For 8 crystals of space group I4mm, the formation energy and density of states near the Fermi level were calculated with PBEsol, using VASP, and are summarised in the table. The mean atomic mass follows directly from the formula of each crystal and is not a calculated result.

| crystal | mean atomic mass (u) | formation energy (eV/atom) | DOS within 0.2 eV of the Fermi level (states/eV per atom) |
|---|---|---|---|
| TaSbSe5 | 99.65 | 0.09 | 0.435 |
| TaNbSe5 | 95.53 | -0.22 | 0.523 |
| AlWAs | 95.25 | -0.15 | 0.151 |
| GePbTeO2 | 87.89 | -0.76 | 0.435 |
| WSnSe5 | 99.63 | 0.16 | 0.407 |
| HfWSe5 | 108.17 | -0.15 | 0.577 |
| LaInRh2Pb | 133.35 | -0.37 | 0.587 |
| Al3NiRu | 48.14 | -0.61 | 0.310 |

At the ends of the range of the density of states near the Fermi level stand LaInRh2Pb (0.587 states/eV per atom) and AlWAs (0.151 states/eV per atom). Crystals with a higher mean atomic mass tend to have a higher density of states near the Fermi level as well, though not without exceptions. The tendency does not hold for TaSbSe5 compared with TaNbSe5. With mean atomic mass values of 99.65 u and 95.53 u, their densities of states near the Fermi level are 0.435 states/eV per atom and 0.523 states/eV per atom, so the density of states near the Fermi level of TaSbSe5 is lower.